**Table of Debye temperature and elastic constant C44 for crystals that contain ruthenium**

For 10 crystals that contain ruthenium, the table gives the Debye temperature and elastic constant C44 as calculated with MACE-MPA-0 in MACE.

```
crystal     structure  elastic Debye temperature (K)  C44 (GPa)
HfRuPb2O6       Fm-3m                         356.72       51.4
HfRu2Sn       Heusler                         380.53      121.8
SrCaRu2O6       Fm-3m                         437.10       54.2
TaAlRu2       Heusler                         480.33      147.7
Ti2RuMo        P4/mmm                         359.91       38.4
FeRuPb2O6       Fm-3m                         361.97       54.4
Sr3Ti2RuO9     P4/mmm                         559.20       76.7
CaRu2PbO6      P4/mmm                         361.02       50.0
BaRu2Bi2       I4/mmm                         198.52       33.7
Ta4CoRuMo2       R-3m                         378.68      118.8
```

Where the Debye temperature is higher, the elastic constant C44 tends to be higher too. SrCaRu2O6 and Ta4CoRuMo2 break the tendency. The Debye temperature is higher for SrCaRu2O6 (437.10 K, against 378.68 K), while the elastic constant C44 is lower for SrCaRu2O6 (54.2 GPa, against 118.8 GPa). Likewise, Sr3Ti2RuO9 has a higher Debye temperature than HfRu2Sn (559.20 K against 380.53 K), and still its elastic constant C44 of 76.7 GPa is lower than the 121.8 GPa we compute for HfRu2Sn. The Debye temperature ranges from 198.52 K for BaRu2Bi2 to 559.20 K for Sr3Ti2RuO9. Keep in mind that calculations like these do not reveal whether the crystals can all be made. Some of them exist only on paper.